We computed the band gaps of 7 crystals that contain magnesium with PBE0 in the unnamed code. The values are listed below. The geometries entering these calculations come from a prior relaxation with PBE. The mean atomic mass is given for reference. It depends only on the formula and was not computed.

| crystal | structure | band gap (eV) | mean atomic mass (u) |
|---|---|---|---|
| MgS | rock salt | 4.5 | 28.2 |
| MgZn4S5 | R3m | 4.0 | 44.6 |
| MgZnO2 | P3m1 | 4.1 | 30.4 |
| Mg2SeS | P-4m2 | 4.4 | 39.9 |
| Mg2TiO4 | spinel | 7.0 | 22.9 |
| MgO | rock salt | 7.0 | 20.2 |
| MgSnO3 | C2/m | 4.3 | 38.2 |

In most cases, a larger band gap goes together with a lower mean atomic mass. A comparison of Mg2SeS with MgZnO2 runs against this tendency: Mg2SeS has a larger band gap (4.4 eV against 4.1 eV), and yet its mean atomic mass, 39.9 u, is higher than the 30.4 u of MgZnO2. If the table is split into the 3 crystals that contain sulfur and the others, the mean band gap is 4.3 eV for the first group and 5.6 eV for the second.